# Crystals of three elements, calculated effective electron masses

This page collects calculated effective electron masses for 11 crystals of three elements. The calculations were carried out in VASP at the PBE level. Unlike the other columns, the mean atomic mass follows directly from the formula.

```
crystal          mean atomic mass (u)  electron mass (mₑ)
Li8Te3O (Pm-3m)                  37.9                 0.4
KH3F4 (R-3c)                     14.8                 0.6
Li4CuF5 (R-3m)                   18.6                 1.6
ZnSn2O5 (Cmcm)                   47.8                 0.2
LuAlO3 (C2/m)                    50.0                 0.4
ScIn3O6 (R-3)                    48.5                 0.3
KSrCl3 (P4/mbm)                  46.6                 0.5
Ag3I2Br (P-3m1)                 109.6                 0.2
Rb6PbO5 (I4mm)                   66.7                 0.4
ScInN2 (P4/nmm)                  46.9                 0.3
CdSnO3 (Cm)                      55.8                 0.1
```

Effective electron mass and mean atomic mass tend to run in opposite directions: where the effective electron mass is larger, the mean atomic mass is mostly lower. This does not hold for every pair. Rb6PbO5 has a larger effective electron mass than ZnSn2O5 (0.4 mₑ against 0.2 mₑ), but a higher mean atomic mass (66.7 u against 47.8 u). Likewise, LuAlO3 is found to have a larger effective electron mass than ScInN2 (0.4 mₑ and 0.3 mₑ, respectively), yet a mean atomic mass that is higher (50.0 u and 46.9 u).